## Debye temperature, shear modulus, volume per atom and Poisson's ratio of crystals of space group P2_1/c

This table holds the Debye temperature, shear modulus, volume per atom and Poisson's ratio that I calculated for 10 crystals of space group P2_1/c. The calculations were done with SevenNet-0 in SevenNet. These calculations do not show whether all of these crystals can be made, and some of them exist only on paper.

| crystal | elastic Debye temperature (K) | shear modulus (GPa) | volume per atom (Å³) | Poisson's ratio |
|---|---|---|---|---|
| CaMgTe4 | 118 | 6.0 | 32.842 | 0.4165 |
| MgCoTe4 | 190 | 18.1 | 24.817 | 0.3523 |
| LuTaO4 | 339 | 52.9 | 12.515 | 0.2220 |
| SrLa2SnO6 | 341 | 40.1 | 16.060 | 0.2916 |
| SrMgO4 | 347 | 22.6 | 12.368 | 0.3613 |
| Sr2HfNbO6 | 412 | 57.3 | 13.724 | 0.3319 |
| HfNbO4 | 416 | 61.5 | 12.555 | 0.3628 |
| TaRuO4 | 450 | 79.0 | 10.518 | 0.3532 |
| HfZn2SiO6 | 564 | 96.0 | 10.001 | 0.3096 |
| Mg3N2O8 | 572 | 39.0 | 11.100 | 0.2750 |

- Of all the crystals, CaMgTe4 has the largest volume per atom, at 32.842 Å³, and HfZn2SiO6 has the smallest, at 10.001 Å³.
- On the whole, a larger volume per atom goes with a lower Debye temperature in this table.
- An exception is Sr2HfNbO6: its volume per atom (13.724 Å³) is larger than that of LuTaO4 (12.515 Å³), yet its Debye temperature (412 K) is higher than that of LuTaO4 (339 K).